# Calculated density and mean nearest-neighbour distance of crystals of two elements

Calculated density and mean nearest-neighbour distance are given for 8 crystals of two elements. The calculations used LAK and were run in VASP. Unlike the other columns, the mean atomic mass is obtained from the formula and not computed.

| crystal | mean atomic mass (u) | density (g/cm³) | mean nearest-neighbour distance (Å) |
|---|---|---|---|
| AlSb (P4/mmm) | 74.37 | 4.9 | 2.87 |
| PdSb (NiAs type) | 114.09 | 8.5 | 2.83 |
| CuPt (R-3m) | 129.31 | 15.0 | 2.69 |
| ScN (WC type) | 29.48 | 4.1 | 2.30 |
| TaC (WC type) | 96.48 | 13.6 | 2.29 |
| HfO2 (fluorite) | 70.16 | 10.7 | 2.20 |
| NiO (rock salt) | 37.35 | 6.5 | 2.12 |
| BeO (rock salt) | 12.51 | 3.5 | 1.82 |

In this table the density is highest for CuPt and lowest for BeO, with values of 15.0 g/cm³ and 3.5 g/cm³. A higher mean atomic mass mostly goes with a higher density in this set. AlSb and HfO2 do not follow this tendency. AlSb has the higher mean atomic mass (74.37 u against 70.16 u), but its density (4.9 g/cm³) is lower than that of HfO2 (10.7 g/cm³). AlSb has heavier atoms than HfO2 and is still less dense. The larger volume per atom explains this: 25.12 Å³ against 10.87 Å³, with density equal to mean atomic mass divided by volume per atom.